Using PBEsol in VASP, we calculate the surface energy, density of states near the Fermi level and band gap for each of 8 films that contain beryllium. The table shows the values.

```
crystal	crystal structure	film	surface energy (J/m²)	DOS within 0.2 eV of the Fermi level (states/eV per atom)	band gap (eV)
Be3Ni(100)	I4/mmm	4.7 Å	2.57	0.39	0.00
HfBe2(11-20)	P6/mmm	11.3 Å	2.77	0.89	0.00
Ti3Be2Ga(10-10)	P-3m1	14.6 Å	2.18	0.99	0.00
BeGeAsP(11-20)	R3m	5.6 Å	0.92	0.27	0.00
BeAuSb(100)	P6_3mc	6.5 Å	0.52	0.26	0.00
BeNi(110)	CsCl type	11.0 Å	2.59	0.41	0.00
BeAu(001)	P2_13	9.3 Å	1.35	0.27	0.00
Be2Fe(10-10)	P6_3/mmc	3.6 Å	3.19	0.55	0.00
```

The surface energy is highest for Be2Fe(10-10), at 3.19 J/m², and lowest for BeAuSb(100), at 0.52 J/m². Sorting the rows by density of states near the Fermi level shows that the surface energy mostly grows along with it, so a higher density of states near the Fermi level tends to mean a higher surface energy. Ti3Be2Ga(10-10) and BeNi(110) go against this tendency: Ti3Be2Ga(10-10) has the higher density of states near the Fermi level (0.99 states/eV per atom against 0.41 states/eV per atom), yet its surface energy is lower, 2.18 J/m² against 2.59 J/m².